Computed mean nearest-neighbour distance, band gap, density of states near the Fermi level and surface energy of films with (11-20) faces

The table lists the mean nearest-neighbour distance, band gap, density of states near the Fermi level and surface energy of 10 films with (11-20) faces, calculated with PBEsol in Quantum ESPRESSO 7.5.

```
crystal,crystal structure,film,mean nearest-neighbour distance (Å),band gap (eV),DOS within 0.2 eV of the Fermi level (states/eV per atom),surface energy (J/m²)
Nb4C3(11-20),R-3m,6.2 Å,2.08,0.0,0.6,3.473
HfTiCN(11-20),R3m,9.4 Å,2.09,0.0,0.4,3.425
NbVC(11-20),P3m1,4.5 Å,2.01,0.0,0.9,3.333
MoP(11-20),P6_3/mmc,4.8 Å,2.36,0.0,0.7,2.414
NiPd(11-20),R-3m,4.0 Å,2.46,0.0,1.8,2.152
FePd(11-20),R-3m,5.4 Å,2.49,0.0,0.9,2.018
Al2Ni(11-20),CdI2 type,7.0 Å,2.39,0.0,0.6,1.579
NiSe(11-20),R3m,9.8 Å,2.32,0.0,0.5,0.704
BaTl2(11-20),P6_3/mmc,7.9 Å,3.31,0.0,1.0,0.621
Ba2N(11-20),R-3m,7.8 Å,2.49,0.0,0.4,0.246
```

The surface energy is highest for Nb4C3(11-20), with 3.473 J/m², and lowest for Ba2N(11-20), with 0.246 J/m². A larger mean nearest-neighbour distance tends to go with a lower surface energy, although not in every case. One departure from the trend concerns NiPd(11-20) and NiSe(11-20). The mean nearest-neighbour distance is 2.46 Å for NiPd(11-20) and 2.32 Å for NiSe(11-20), while the surface energy is 2.152 J/m² and 0.704 J/m² respectively, so the surface energy of NiPd(11-20) is higher. The mean nearest-neighbour distance hardly distinguishes NiPd(11-20) from Ba2N(11-20), at 2.46 Å and 2.49 Å, whereas the surface energy differs clearly: 2.152 J/m² against 0.246 J/m². The 3 crystals that contain carbon have a mean surface energy of 3.410 J/m². For the others, the mean is 1.391 J/m².